## Bulk modulus, formation energy and Debye temperature of crystals of space group I4/mmm

Listed below are the bulk modulus, formation energy and Debye temperature of 19 crystals of space group I4/mmm. The values were calculated with UPET at the PET-OMAD-S level.

| crystal | bulk modulus (GPa) | formation energy (eV/atom) | elastic Debye temperature (K) |
|---|---|---|---|
| YSc4N5 | 191.03 | −2.01 | 815.45 |
| Ti2Nb2C3N | 266.88 | −1.01 | 754.61 |
| YSc2GaN4 | 186.91 | −1.45 | 682.47 |
| Ga3InN4 | 207.64 | −0.03 | 604.04 |
| Ta3W2C5 | 326.72 | −0.32 | 473.39 |
| CaRh2Ge2 | 109.38 | −0.84 | 340.68 |
| LuOs2Si2 | 173.11 | −0.64 | 308.12 |
| Zr3TiH8 | 133.16 | −0.64 | 306.41 |
| BaIr2P2 | 97.67 | −0.87 | 291.09 |
| Al2Pd3 | 159.38 | −0.85 | 276.98 |
| AlAg8 | 113.93 | −0.04 | 258.03 |
| Hf3Pt4 | 161.37 | −0.95 | 245.16 |
| BaCu2Se2 | 59.64 | −0.88 | 227.35 |
| Ba2HfSe4 | 51.19 | −1.74 | 214.62 |
| Sn2Pb2Se3S | 50.69 | −0.49 | 199.75 |
| AgTeSe2 | 64.57 | −0.02 | 196.55 |
| Hg5Te4Se | 52.81 | −0.07 | 144.44 |
| Ba2Hg | 15.74 | −0.38 | 133.24 |
| Pb4CCl4 | 47.85 | −0.26 | 90.41 |

The bulk moduli range from 15.74 GPa for Ba2Hg to 326.72 GPa for Ta3W2C5. As a general tendency, crystals whose Debye temperature is higher also have a higher bulk modulus. One counterexample is found in CaRh2Ge2, whose Debye temperature is higher than that of Hf3Pt4 (340.68 K against 245.16 K) while its bulk modulus is lower (109.38 GPa against 161.37 GPa). Another deviation is observed for YSc4N5 relative to Ta3W2C5. The Debye temperature of YSc4N5 is higher, at 815.45 K compared with 473.39 K, whereas its bulk modulus is lower, at 191.03 GPa compared with 326.72 GPa. The 4 crystals that contain nitrogen show a mean bulk modulus of 213.12 GPa, compared with 107.81 GPa for the remaining ones. No conclusion on whether each of these crystals can be made is drawn from these calculations. Some of them exist only as models.